# Table of formation energy and maximum atomic spin moment for crystals that contain hafnium

This table holds calculated values, not measured ones: the formation energy and maximum atomic spin moment of 8 crystals that contain hafnium, obtained with PBEsol in VASP 6.6.1. I did not calculate the mean atomic mass. It comes directly from the chemical formula.

```
crystal       structure  mean atomic mass (u)  formation energy (eV/atom)  max. spin moment of an atom (μB)
Hf2VMoO8           Cmm2                 52.66                     -2.8631                             1.489
KHf2FeO6           Amm2                 54.79                     -2.5439                             3.891
HfVN2F2              Pm                 49.24                     -2.0536                             1.023
HfCrAlN3           I4mm                 49.91                     -1.2348                             2.327
HfTiNb4Mn2P4         Pm                 69.31                     -0.9019                             1.853
HfCoIrSi2          Cmme                 97.16                     -0.8623                             0.197
Zr3HfMn8           P3m1                 74.31                     -0.2502                             0.857
CaHfNi10         P6/mmm                 67.12                     -0.1898                             0.301
```

I find the highest formation energy for CaHfNi10, -0.1898 eV/atom, and the lowest for Hf2VMoO8, -2.8631 eV/atom. On the whole, the maximum atomic spin moment is smaller where the formation energy is higher, though not in every case.

HfCrAlN3 and Hf2VMoO8 go against this: with -1.2348 eV/atom against -2.8631 eV/atom, HfCrAlN3 has the higher formation energy, while its maximum atomic spin moment (2.327 μB) is larger than that of Hf2VMoO8 (1.489 μB). Comparing HfTiNb4Mn2P4 with HfVN2F2 gives another exception. With -0.9019 eV/atom against -2.0536 eV/atom, the formation energy of HfTiNb4Mn2P4 is higher, whereas its maximum atomic spin moment is larger: 1.853 μB against 1.023 μB. I should add that such calculations leave open whether each of these crystals can be made. Some of them exist only on paper.